## Calculated minimum optical phonon frequency, maximum zone-centre phonon frequency without LO shift and formation energy of crystals of three elements

In the table, 8 crystals of three elements are given with their minimum optical phonon frequency, maximum zone-centre phonon frequency without LO shift and formation energy, which were obtained from PBEsol calculations in VASP.

```
crystal,structure,min. optical phonon at Γ (cm⁻¹),"max. phonon at Γ, no LO shift (cm⁻¹)",formation energy (eV/atom)
ZrGeO4,P4/mmm,-606.49,671,-2.22
TaVO4,P-4m2,-114.91,698,-2.54
Cs2BrF,Heusler,-57.23,108,-2.13
Zn3PbTe4,P-43m,28.09,163,-0.24
Na2InPb,F-43m,69.73,153,-0.12
TiCu4Pt,F-43m,75.29,393,-0.28
Cu2SnSb,P-6m2,102.08,229,-0.05
ZrZnCu2,Heusler,136.90,224,-0.24
```

The highest formation energy in the table is found for Cu2SnSb (-0.05 eV/atom), the lowest for TaVO4 (-2.54 eV/atom). A tendency can be seen for the formation energy to be higher in crystals whose minimum optical phonon frequency is higher. This does not hold for every pair. TiCu4Pt has a higher minimum optical phonon frequency than Zn3PbTe4 (75.29 cm⁻¹ against 28.09 cm⁻¹), but a lower formation energy (-0.28 eV/atom against -0.24 eV/atom). The mean formation energy is -0.19 eV/atom for the 3 crystals that contain copper and -1.45 eV/atom for all others. Where a phonon frequency in the table is shown with a minus sign, an imaginary frequency is meant, and the structure is not stable in this form.